Poisson's ratio, c-axis Drude plasma energy and elastic constant C12 for crystals that contain aluminium, as calculated

The following table holds 7 crystals that contain aluminium. For each of them the Poisson's ratio, c-axis Drude plasma energy and elastic constant C12 were calculated with PBEsol, and the program used was VASP 6.6.1.

\begin{tabular}{lrrrr}
\hline
crystal & structure & Poisson's ratio & c-axis Drude plasma energy (eV) & C12 (GPa) \\
\hline
Al2CoPt & P4/mmm & 0.3424 & 5.112 & 182 \\
AlCuAu2 & I-4m2 & 0.4084 & 5.427 & 174 \\
AlNi & P4/mmm & 0.3018 & 7.137 & 150 \\
NbAlCoCu & P4mm & 0.2957 & 3.086 & 144 \\
TiAlC2 & R-3m & 0.3087 & 4.482 & 143 \\
AlCuPt & P3m1 & 0.3440 & 7.689 & 126 \\
TiAlCu & I4mm & 0.2815 & 4.160 & 104 \\
\hline
\end{tabular}

There is a tendency for the Poisson's ratio and the c-axis Drude plasma energy to rise together: crystals with a higher Poisson's ratio usually have a higher c-axis Drude plasma energy. One exception: Al2CoPt has a higher Poisson's ratio than AlNi (0.3424 against 0.3018), while its c-axis Drude plasma energy is lower (5.112 eV against 7.137 eV).